## Survey of crystals of two elements with respect to densities

Calculations with PBEsol+D3(BJ) in GPAW were carried out for 13 crystals of two elements. The table gives the resulting densities. Mean atomic masses are included for reference. They follow from the formula and are not outputs of the calculations.

```
crystal    structure  density (g/cm³)  mean atomic mass (u)
PtMo         WC type             16.6                   146
CoPd3     Cu3Au type             11.8                    95
HfC        NiAs type             13.1                    95
Fe2Ge         P6/mmm              8.9                    61
HfB2          P6/mmm             11.6                    67
ZnSe     zinc blende              5.5                    72
HfN      zinc blende             11.2                    96
AlPt       CsCl type             13.2                   111
BAs      zinc blende              5.4                    43
PbF2        fluorite              8.2                    82
LiCl       rock salt              2.3                    21
WC           WC type             16.1                    98
NaCl       rock salt              2.3                    29
```

In general, the density is higher where the mean atomic mass is higher, with some exceptions. The tendency does not hold for ZnSe and Fe2Ge: with 72 u the mean atomic mass of ZnSe is higher than the 61 u of Fe2Ge, while the density of ZnSe, 5.5 g/cm³, is lower than that of Fe2Ge, 8.9 g/cm³. Although the atoms of ZnSe are heavier, it is the less dense of the two because they occupy more space, with a volume per atom of 21.61 Å³ against 11.48 Å³ for Fe2Ge.